For 12 crystals of space group Pmm2, the table reports the formation energy, mean nearest-neighbour distance and Fermi velocity. These are calculated values: the unnamed code was used with PBE throughout.

| crystal | formation energy (eV/atom) | mean nearest-neighbour distance (Å) | mean Fermi velocity (×10⁵ m/s) |
|---|---|---|---|
| VMoN2 | −0.7521 | 2.112 | 3.76 |
| TaNbCN | −0.7117 | 2.248 | 3.66 |
| CoNiSi2 | −0.4577 | 2.355 | 3.96 |
| AlGaAsN | −0.3202 | 2.115 | 4.51 |
| FeCo2Ni | −0.0134 | 2.473 | 3.11 |
| MnCo2Ni | 0.0506 | 2.463 | 1.86 |
| Co2NiMo | 0.0525 | 2.463 | 2.43 |
| CuAuPtRu | 0.1435 | 2.685 | 2.46 |
| ScHf2V | 0.1968 | 2.987 | 2.27 |
| ScTa2V | 0.2550 | 2.815 | 3.00 |
| SnGeSiC | 0.4260 | 2.126 | 7.19 |
| GeSnPbC | 0.7925 | 2.388 | 6.10 |

Of all crystals in the table, ScHf2V has the largest mean nearest-neighbour distance (2.987 Å) and VMoN2 the smallest (2.112 Å). The Fermi velocity and the mean nearest-neighbour distance tend to run in opposite directions here: a higher Fermi velocity usually comes with a smaller mean nearest-neighbour distance. ScTa2V and MnCo2Ni go against this tendency. The Fermi velocity of ScTa2V (3.00 ×10⁵ m/s) is higher than that of MnCo2Ni (1.86 ×10⁵ m/s), yet its mean nearest-neighbour distance (2.815 Å) is larger than the mean nearest-neighbour distance of MnCo2Ni (2.463 Å). Whether each of these crystals can be made is not something these calculations can show. Some exist only on paper.